Maximum shift of a host atom and gap between filled and empty levels computed for a set of point defects in crystals that contain oxygen

The table lists 10 point defects in crystals that contain oxygen with their maximum shift of a host atom and gap between filled and empty levels. We calculated these values with r2SCAN+D3(BJ), using the unnamed plane-wave code.

| crystal | crystal structure | defect | max. shift of a host atom (Å) | gap between filled and empty levels (eV) |
|---|---|---|---|---|
| In2Ge2O7 | Fd-3m | O interstitial, cell of 45 atoms | 0.93 | 2.4 |
| MgZnO2 | P3m1 | O interstitial, cell of 37 atoms | 0.80 | 2.2 |
| MgSnO2 | Pm | Sn interstitial, cell of 25 atoms | 0.45 | 0.6 |
| Cu2SO4 | Fddd | S-on-Cu antisite, cell of 28 atoms | 1.11 | 0.2 |
| AlGaO3 | R32 | Al vacancy, cell of 39 atoms | 0.24 | 0.2 |
| NaLiNb2O6 | R3 | Nb-on-Na antisite, cell of 40 atoms | 0.37 | 0.0 |
| LiTaO3 | R3c | Li interstitial, cell of 41 atoms | 0.45 | 0.0 |
| BaY2O4 | spinel | Y interstitial, cell of 29 atoms | 2.15 | 0.0 |
| AlGaIn2O6 | P-6m2 | Ga interstitial, cell of 31 atoms | 1.07 | 0.0 |
| K3NbO8 | I-42m | K vacancy (12-fold site), cell of 23 atoms | 0.10 | 0.0 |

Among these crystals, the maximum shift of a host atom is largest for the Y interstitial in BaY2O4 (2.15 Å). It is smallest for the K vacancy in K3NbO8 (0.10 Å). No systematic dependence of the maximum shift of a host atom on the gap between filled and empty levels appears in these data.